We calculated the minimum optical phonon frequency and Debye temperature for 12 crystals that contain iridium with MACE-MPA-0 in MACE 0.3.16, and the results are listed below.

| crystal | min. optical phonon at Γ (cm⁻¹) | elastic Debye temperature (K) |
|---|---|---|
| Sr2TiIrO6 (P4/mmm) | -81.95 | 475.1 |
| CoIrSi2 (P2_1) | 94.15 | 467.1 |
| Co4Ir (I4/mmm) | 99.79 | 455.9 |
| IrRuSi2 (P2_1) | 70.03 | 454.0 |
| Al6RhIr5 (P4/mmm) | 53.00 | 413.2 |
| IrWO4 (P2_1/c) | 95.73 | 384.4 |
| Ir8Si7Ge (Cm) | 33.05 | 359.9 |
| Fe3NiPt3Ir (P2/m) | 45.89 | 357.8 |
| PdPt2IrSi4 (Pm) | 50.40 | 353.7 |
| Ta6RhIr (Pm-3) | 82.77 | 303.9 |
| HfIrAs (half-Heusler) | 153.70 | 264.5 |
| PtIrW6 (P4/mmm) | 56.06 | 248.2 |

For this set of crystals, there is no clear link between the minimum optical phonon frequency and the Debye temperature. The minimum optical phonon frequency runs from -81.95 cm⁻¹ for Sr2TiIrO6 up to 153.70 cm⁻¹ for HfIrAs. A quick word on reading this table: a negative phonon frequency here stands for an imaginary frequency. It tells us that the structure is not stable in this form.